### Crystals that contain sodium: calculated band gaps

For 12 crystals that contain sodium, the band gaps were calculated with SCAN. The program used was GPAW 26.7.0. The table below shows the results. The structures used here are not relaxed with the same method. They were relaxed earlier with r2SCAN. The mean atomic mass follows from the chemical formula alone, so it is not a calculated result.

```json
[
  {"crystal": "Na3N", "structure": "ReO3 type", "band gap (eV)": 0.0, "mean atomic mass (u)": 21},
  {"crystal": "NaLiNb2O6", "structure": "R3", "band gap (eV)": 3.8, "mean atomic mass (u)": 31},
  {"crystal": "Na2SrSiS4", "structure": "I-42m", "band gap (eV)": 3.5, "mean atomic mass (u)": 36},
  {"crystal": "NaSbF4", "structure": "R-3m", "band gap (eV)": 4.1, "mean atomic mass (u)": 37},
  {"crystal": "Rb2NaRhF6", "structure": "Fm-3m", "band gap (eV)": 2.7, "mean atomic mass (u)": 41},
  {"crystal": "NaNb2AgO6", "structure": "R3", "band gap (eV)": 2.5, "mean atomic mass (u)": 41},
  {"crystal": "NaLaSn2O6", "structure": "I-42m", "band gap (eV)": 2.7, "mean atomic mass (u)": 50},
  {"crystal": "NaLaZrHfO6", "structure": "I-4", "band gap (eV)": 4.4, "mean atomic mass (u)": 53},
  {"crystal": "NaLi2TaSe3S", "structure": "Cm", "band gap (eV)": 3.0, "mean atomic mass (u)": 61},
  {"crystal": "NaLaHf2O6", "structure": "I-42m", "band gap (eV)": 4.6, "mean atomic mass (u)": 61},
  {"crystal": "Na3TaSe3S", "structure": "R3m", "band gap (eV)": 3.1, "mean atomic mass (u)": 65},
  {"crystal": "NaGaTeSe", "structure": "P4mm", "band gap (eV)": 0.0, "mean atomic mass (u)": 75}
]
```

In this table, the mean atomic mass and the band gap show no clear relation.

This type of calculation does not establish that all of these crystals can be made, and some of them have never existed outside calculations.